# Table of minimum direct gap, effective electron mass and mean nearest-neighbour distance for crystals of space group Pmm2

The table lists minimum direct gap, effective electron mass and mean nearest-neighbour distance for 10 crystals of space group Pmm2. All values were calculated with r2SCAN in VASP 6.6.1.

```
crystal     minimum direct gap (eV)  electron mass (mₑ)  mean nearest-neighbour distance (Å)
CaZr2PbO6                      3.76                0.86                                 2.11
ZrTiGe2O6                      2.45                0.44                                 1.95
LaNbPb2O6                      2.37                0.41                                 2.08
BaSrTiPbO6                     2.16                0.48                                 2.12
NbPb2BiO6                      2.00                0.57                                 2.08
Sc3Al2GaN6                     1.34                0.39                                 2.10
Al2SbAs                        1.29                0.24                                 2.53
BaCaAsI                        1.29                0.36                                 2.99
YSc2InN4                       1.17                0.31                                 2.28
HfWO5                          0.44                0.93                                 1.88
```

Of all crystals in the table, HfWO5 has the largest effective electron mass, with 0.93 mₑ. Al2SbAs has the smallest, with 0.24 mₑ. The data show an inverse tendency. A larger mean nearest-neighbour distance generally comes with a smaller effective electron mass. CaZr2PbO6 and ZrTiGe2O6 are an example of an exception. Although the mean nearest-neighbour distance of CaZr2PbO6 is larger, at 2.11 Å against 1.95 Å, its effective electron mass is larger, at 0.86 mₑ against 0.44 mₑ. The comparison of BaSrTiPbO6 with LaNbPb2O6 gives another exception. BaSrTiPbO6 reaches the larger mean nearest-neighbour distance of the two, with 2.12 Å for BaSrTiPbO6 and 2.08 Å for LaNbPb2O6. For effective electron mass, the value of BaSrTiPbO6 is larger, with 0.48 mₑ for BaSrTiPbO6 and 0.41 mₑ for LaNbPb2O6.